The table below lists band gaps for 12 crystals of space group Cc. These are calculated values, obtained with r2SCAN using GPAW 26.7.0. Before these calculations, the structures had been relaxed with a different method, PBEsol. Keep in mind that the average atomic mass is simply worked out from the formula and involves no calculation of the crystal.

<table>
<tr><th>crystal</th><th>mean atomic mass (u)</th><th>band gap (eV)</th></tr>
<tr><td>SiO2</td><td>20.0</td><td>6.29</td></tr>
<tr><td>Mg2SiGeO6</td><td>24.5</td><td>4.32</td></tr>
<tr><td>YAlGaN3</td><td>37.9</td><td>2.84</td></tr>
<tr><td>Al2GaP3</td><td>36.1</td><td>1.93</td></tr>
<tr><td>Al2GaAs3</td><td>58.1</td><td>1.81</td></tr>
<tr><td>Al2Te3</td><td>87.4</td><td>1.61</td></tr>
<tr><td>AlGa2As3</td><td>65.2</td><td>1.56</td></tr>
<tr><td>Al2GaSb3</td><td>81.5</td><td>1.30</td></tr>
<tr><td>GaIn2AsP2</td><td>72.7</td><td>1.15</td></tr>
<tr><td>MgZn3Hg2Se6</td><td>91.3</td><td>1.08</td></tr>
<tr><td>SiGe</td><td>50.4</td><td>0.72</td></tr>
<tr><td>ZnWSe4</td><td>94.2</td><td>0.25</td></tr>
</table>

Of all the entries, SiO2 comes out with the largest band gap (6.29 eV) and ZnWSe4 with the smallest (0.25 eV). On the whole, the mean atomic mass goes down as the band gap goes up: where the band gap is larger, the mean atomic mass is usually lower.

The trend does not hold everywhere. Al2Te3 has a larger band gap than SiGe (1.61 eV vs. 0.72 eV), and still its mean atomic mass (87.4 u) is higher than that of SiGe (50.4 u). The band gap decreases step by step along Al2GaP3 1.93 eV, Al2GaAs3 1.81 eV, Al2GaSb3 1.30 eV, where one element goes down the group.